Calculations with LDA, run in SIESTA 5.4.2, supplied the band gaps of the 10 crystals that contain selenium collected in the table below. The structures themselves were not optimized in this step but had already been relaxed with PBE+D3(BJ). Unlike the other columns, the mean atomic mass needs no calculation of this kind, since it comes straight from the formula.

| crystal | band gap (eV) | mean atomic mass (u) |
|---|---|---|
| ReSnSeS3 (P3m1) | 0.000 | 80.01 |
| NbWSe4 (Pmn2_1) | 0.000 | 98.77 |
| VSbSe4 (P-6m2) | 0.000 | 81.43 |
| Nb2Se3S (P3m1) | 0.000 | 75.80 |
| HfSn2Se6 (C2/m) | 0.000 | 98.86 |
| ZrHf2Se2S4 (P3m1) | 0.324 | 81.60 |
| ZrHfSeS3 (Cm) | 0.474 | 74.14 |
| SnSeS (P1) | 0.577 | 76.58 |
| Mo3TeSe4S (Cm) | 0.672 | 84.82 |
| WMoSe2S2 (Pm) | 0.744 | 83.64 |

Averaged over the 7 crystals that contain sulfur, the band gap comes to 0.399 eV. The remaining crystals average 0.000 eV. In this set of crystals, the mean atomic mass does not appear to depend in any clear way on the band gap.